Below are surface energy, electron affinity, minimum direct gap and ionisation energy of 8 films that contain hafnium, all computed with PBE in VASP 6.6.1.

```
crystal         crystal structure    film  surface energy (J/m²)  electron affinity (eV)  minimum direct gap (eV)  ionisation energy (eV)
HfSnS4(110)                I4_1/a   4.4 Å                   0.13                     4.7                      1.3                    5.95
HfWO4(100)                   P2_1   9.9 Å                   1.06                     4.3                      0.4                    4.55
Zr3HfO8(001)                 Immm  10.4 Å                   1.01                     4.2                      2.8                    6.89
HfPbS3(010)                  Pnma   5.7 Å                   0.49                     4.0                      1.8                    5.76
HfAlN2F(11-20)              P-6m2  10.0 Å                   0.97                     3.9                      0.5                    4.35
HfCdO3(001)                  C2/m  21.2 Å                   0.82                     3.7                      2.5                    6.15
HfSiC2(11-20)                 R3m   9.9 Å                   1.36                     3.0                      0.9                    3.72
MgHfN2(110)                 I-42d   5.1 Å                   1.74                     2.7                      1.2                    3.86
```

Minimum direct gap ranges from 0.4 eV for HfWO4(100) to 2.8 eV for Zr3HfO8(001). As ionisation energy rises, minimum direct gap mostly rises too. HfWO4(100) and HfSiC2(11-20) break the pattern. The ionisation energy of HfWO4(100) is higher (4.55 eV against 3.72 eV), but its minimum direct gap is smaller (0.4 eV against 0.9 eV). The 3 crystals that contain oxygen have a mean minimum direct gap of 1.9 eV. The others average 1.1 eV.